Listed below are 10 crystals that contain bismuth. For each, the density, mean nearest-neighbour distance, maximum zone-centre phonon frequency without LO shift and minimum optical phonon frequency were obtained by calculation with PBE in the unnamed code.

\begin{tabular}{lrrrrr}
\hline
crystal & structure & density (g/cm³) & mean nearest-neighbour distance (Å) & max. phonon at Γ, no LO shift (cm⁻¹) & min. optical phonon at Γ (cm⁻¹) \\
\hline
TaNb2BiO10 & Amm2 & 4.82 & 1.8983 & 926.85 & 48.06 \\
La2AlBiO6 & P4/mmm & 7.01 & 2.1375 & 761.63 & -257.51 \\
Sr2MgBiO6 & Fm-3m & 5.95 & 2.2238 & 676.65 & -134.45 \\
Li2BiAsCl12 & P-1 & 2.88 & 2.4398 & 307.07 & -42.55 \\
AlInBiAs & Pm & 5.68 & 2.6347 & 303.20 & 29.51 \\
GeBiSbSe4 & I-4m2 & 6.22 & 2.8641 & 132.25 & -134.56 \\
In5BiSb4 & I-4m2 & 5.67 & 2.8860 & 168.14 & 26.06 \\
CaAg4Bi2 & R-3m & 8.85 & 2.9895 & 144.72 & 34.43 \\
LaPtBi & half-Heusler & 10.64 & 3.0188 & 125.69 & 80.41 \\
Pb3Bi2 & P-3m1 & 9.44 & 3.3010 & 81.99 & 33.79 \\
\hline
\end{tabular}

With respect to the density, the extremes are LaPtBi at 10.64 g/cm³ and Li2BiAsCl12 at 2.88 g/cm³. A higher density goes, as a rule, with a lower maximum zone-centre phonon frequency without LO shift. The tendency does not hold for La2AlBiO6 and In5BiSb4. With a density of 7.01 g/cm³, La2AlBiO6 exceeds In5BiSb4 (5.67 g/cm³), but the maximum zone-centre phonon frequency without LO shift of La2AlBiO6, 761.63 cm⁻¹, is higher than that of In5BiSb4, 168.14 cm⁻¹. A negative entry in the table is to be read as an imaginary frequency. It follows that the corresponding structure does not represent a stable form.